# Calculated minimum direct gaps of crystals that contain gallium

We calculate the minimum direct gaps of 10 crystals that contain gallium with PBE+D3(BJ), using GPAW, and collect the results in the table below. The structures come from a prior relaxation with r2SCAN. The mean atomic mass is fixed by the formula and needs no calculation.

```
crystal      structure  mean atomic mass (u)  minimum direct gap (eV)
GaAgTe2          I-42d                 108.2                     0.33
GaInO3        P6_3/mmc                  46.5                     1.82
AgGaS2           I-42d                  60.4                     1.09
AlGaAsP           Pmm2                  50.7                     1.50
Al2GaBAs4           Cm                  54.3                     0.31
AlGaS3              Cc                  38.6                     2.28
AlGa3AsP3           Cm                  50.5                     1.58
AlGa2In2As5         Cm                  77.1                     0.25
AlGa2InSb4        Pmm2                  96.0                     0.16
Al5GaSb6            Cm                  77.9                     1.00
```

In most cases, the crystal with the higher mean atomic mass has the smaller minimum direct gap. Compared with AlGa2In2As5, GaAgTe2 has a higher mean atomic mass (108.2 u against 77.1 u) but a larger minimum direct gap (0.33 eV against 0.25 eV), contrary to the trend.

Whether each of these crystals can actually be made lies outside what these calculations show, and some exist only on paper.